**Crystals of space group Cm and their bulk modulus, mean nearest-neighbour distance, Poisson's ratio and minimum optical phonon frequency**

The table lists the bulk modulus, mean nearest-neighbour distance, Poisson's ratio and minimum optical phonon frequency of 11 crystals of space group Cm, calculated with SevenNet-0+D3(BJ) in SevenNet.

| crystal | bulk modulus (GPa) | mean nearest-neighbour distance (Å) | Poisson's ratio | min. optical phonon at Γ (cm⁻¹) |
|---|---|---|---|---|
| Sb4Te2Se3S | 38.6 | 2.865 | 0.37 | 31.9 |
| W4Te3Se5 | 56.6 | 2.578 | 0.37 | 14.0 |
| ScGa2InO6 | 117.7 | 1.942 | 0.36 | 71.7 |
| Bi3SbTe4S2 | 42.1 | 2.920 | 0.36 | 30.6 |
| WMoTe4 | 49.5 | 2.716 | 0.34 | 45.5 |
| TaNbAl2O8 | 181.8 | 1.874 | 0.33 | 96.1 |
| Ga5InTe6 | 24.5 | 2.579 | 0.32 | 30.3 |
| Sc2AlGaO6 | 159.7 | 1.926 | 0.32 | 75.0 |
| YSc4GaN6 | 210.4 | 2.183 | 0.29 | 87.1 |
| YSc4AlN6 | 210.7 | 2.157 | 0.28 | 131.6 |
| ZnSn7O8 | 24.0 | 2.171 | 0.24 | 53.3 |

- The minimum optical phonon frequency mostly increases with the bulk modulus, so a higher bulk modulus usually means a higher minimum optical phonon frequency.
- A departure from this pattern appears for W4Te3Se5 and ZnSn7O8. The bulk modulus is higher for W4Te3Se5 (56.6 GPa) than for ZnSn7O8 (24.0 GPa), yet the minimum optical phonon frequency is lower for W4Te3Se5 (14.0 cm⁻¹) than for ZnSn7O8 (53.3 cm⁻¹).
- The mean bulk modulus is 174.6 GPa among the 4 crystals that contain scandium and 59.6 GPa among the others.
- Of all crystals listed, YSc4AlN6 has the highest bulk modulus (210.7 GPa), while ZnSn7O8 has the lowest bulk modulus (24.0 GPa).

Whether all of these crystals can be made is not settled by such calculations. Some of them exist only on paper.